Computed mean nearest-neighbour distance, effective hole mass and effective electron mass, crystals of space group R3m

Below are 9 crystals of space group R3m with their mean nearest-neighbour distance, effective hole mass and effective electron mass, all calculated with MS2 using GPAW 26.7.0.

```
crystal  mean nearest-neighbour distance (Å)  hole mass (mₑ)  electron mass (mₑ)
NaCNO                                 1.5047           2.412                0.64
GaBN2                                 1.6533           0.549                0.44
B2PN                                  1.6860           0.330                0.40
Ga2CS                                 2.0899           0.280                0.32
BeCdSeS                               2.2377           0.447                0.21
CuAgCl2                               2.3582           1.008                0.23
Al2AsP                                2.3943           0.325                0.33
ZnCdSeS                               2.4134           0.298                0.13
MgCdSeS                               2.4992           0.460                0.19
```

As a tendency, the mean nearest-neighbour distance is smaller where the effective electron mass is larger. Al2AsP and BeCdSeS go against it. Although the effective electron mass of Al2AsP (0.33 mₑ) is larger than that of BeCdSeS (0.21 mₑ), its mean nearest-neighbour distance (2.3943 Å) is larger than the 2.2377 Å of BeCdSeS. Of these, MgCdSeS has the largest mean nearest-neighbour distance (2.4992 Å) and NaCNO the smallest mean nearest-neighbour distance (1.5047 Å).